The following 10 films with (10-10) faces were calculated with r2SCAN, using VASP. For each crystal the table shows the band gap and electron affinity.

```
crystal         crystal structure              film  band gap (eV)  electron affinity (eV)
GaSb(10-10)              wurtzite             7.6 Å          0.740                   4.005
MgTe(10-10)              wurtzite            11.9 Å          3.077                   2.992
GaP(10-10)               wurtzite            13.3 Å          1.590                   3.844
HgS(10-10)               wurtzite            10.8 Å          0.709                   5.036
ZnHgS2(10-10)              P6_3mc            10.2 Å          1.050                   4.641
SiGe(10-10)                P6_3mc   6.8 Å, H-capped          1.227                   3.459
AlGa5N6(10-10)               P31m            14.3 Å          2.484                   3.627
SiSn(10-10)                 P-3m1  14.7 Å, H-capped          0.809                   3.729
InSb(10-10)              wurtzite             8.0 Å          0.951                   3.850
KBiS2(10-10)                 R-3m             7.2 Å          0.319                   4.186
```

The band gap and the electron affinity tend to move in opposite directions here: a larger band gap usually comes with a smaller electron affinity. Compare ZnHgS2(10-10) with GaSb(10-10). Although ZnHgS2(10-10) has the larger band gap (1.050 eV versus 0.740 eV), its electron affinity of 4.641 eV is larger than the 4.005 eV of GaSb(10-10). The band gap ranges from 0.319 eV for KBiS2(10-10) to 3.077 eV for MgTe(10-10).